**Computed longitudinal speed of sound, volume per atom and Debye temperature for crystals of space group P2/m**

I calculated the longitudinal speed of sound, volume per atom and Debye temperature of 16 crystals of space group P2/m with PET-MAD-S 1.6 in UPET, and the table below lists the results.

| crystal | longitudinal speed of sound (km/s) | volume per atom (Å³) | elastic Debye temperature (K) |
|---|---|---|---|
| NaLiSn4As4 | 3.40 | 24.658 | 213.2 |
| In3SbAs2 | 3.79 | 24.740 | 237.7 |
| Y2ScGaN4 | 7.23 | 12.595 | 583.7 |
| NbW2MoSi8 | 7.14 | 13.582 | 623.1 |
| YSc4AlN6 | 9.13 | 11.431 | 816.2 |
| Nb6CN5 | 7.00 | 10.956 | 517.5 |
| Ta6CN5 | 5.05 | 10.815 | 372.9 |
| YSc5N6 | 9.16 | 11.836 | 830.1 |
| Au2PdPt | 3.44 | 16.276 | 188.3 |
| V6CN5 | 8.45 | 8.682 | 724.2 |
| AgW3 | 4.64 | 16.221 | 323.2 |
| Nb3WO8 | 6.81 | 11.576 | 494.8 |
| LuYF6 | 5.04 | 14.189 | 372.0 |
| Mg2AlIn | 4.71 | 20.851 | 310.4 |
| LuScF6 | 5.32 | 12.838 | 402.3 |
| TaNbMo2 | 4.57 | 16.773 | 308.2 |

The longitudinal speed of sound runs from 3.40 km/s for NaLiSn4As4 up to 9.16 km/s for YSc5N6. Where the Debye temperature is higher, the longitudinal speed of sound is usually higher too. The rule is not strict. Compare NaLiSn4As4 and Au2PdPt. The Debye temperature of NaLiSn4As4 is higher (213.2 K against 188.3 K), and still its longitudinal speed of sound is lower (3.40 km/s against 3.44 km/s). I should keep in mind that some of these crystals are only hypothetical. The calculations say nothing about whether they can be made.